Electron affinity, minimum direct gap and surface energy across a set of films with (11-20) faces

For 7 films with (11-20) faces we list here the electron affinity, minimum direct gap and surface energy, which were obtained from calculations with PBEsol, carried out in Quantum ESPRESSO 7.5.

| crystal | crystal structure | film | electron affinity (eV) | minimum direct gap (eV) | surface energy (J/m²) |
|---|---|---|---|---|---|
| Zn5TeSe2S2(11-20) | R3m | 6.0 Å | 3.58 | 2.11 | 0.4 |
| AlBPN(11-20) | P3m1 | 4.7 Å | 4.05 | 1.52 | 1.5 |
| Al4InAs3P2(11-20) | R3m | 6.0 Å | 5.06 | 0.35 | 0.8 |
| SnPbSe2(11-20) | R-3m | 8.5 Å | 3.79 | 0.81 | 0.3 |
| Cd4HgSe4S(11-20) | R3m | 4.3 Å | 3.94 | 1.70 | 0.3 |
| Al3In2As5(11-20) | R3m | 8.3 Å | 4.13 | 1.38 | 0.6 |
| Zn2SeS(11-20) | P3m1 | 3.9 Å | 3.19 | 2.95 | 0.3 |

The minimum direct gap broadly moves against the electron affinity, so that crystals whose electron affinity is larger tend to have a minimum direct gap that is smaller. The tendency does not hold everywhere. Compared with SnPbSe2(11-20), AlBPN(11-20) has the larger electron affinity (4.05 eV against 3.79 eV) but a minimum direct gap that is larger, 1.52 eV against 0.81 eV. The largest minimum direct gap in the table belongs to Zn2SeS(11-20) and the smallest to Al4InAs3P2(11-20), the two values being 2.95 eV and 0.35 eV. Averaged over the 3 crystals that contain sulfur, the minimum direct gap comes to 2.25 eV, compared with 1.01 eV for the remainder.